### Crystals of three elements: density and maximum atomic spin moment

We now look at 8 crystals of three elements. Their density and maximum atomic spin moment, as given below, come from r2SCAN calculations carried out in VASP 6.6.1.

```
crystal            density (g/cm³)  max. spin moment of an atom (μB)
Cs2MnS2 (Ibam)                 3.8                              4.36
Mn2CdO4 (I4_1/a)               5.7                              3.75
BaCoF4 (Cmc2_1)                5.1                              2.77
CoCO3 (R-3c)                   4.3                              2.71
RbVBr3 (P6_3/mmc)              4.0                              2.66
Ca3Mn2O8 (R-3m)                3.7                              1.68
LiCu2F6 (P321)                 4.4                              1.01
Ce2TeS2 (P-3m1)                5.4                              0.96
```

We find no clear connection between the maximum atomic spin moment and the density in these crystals.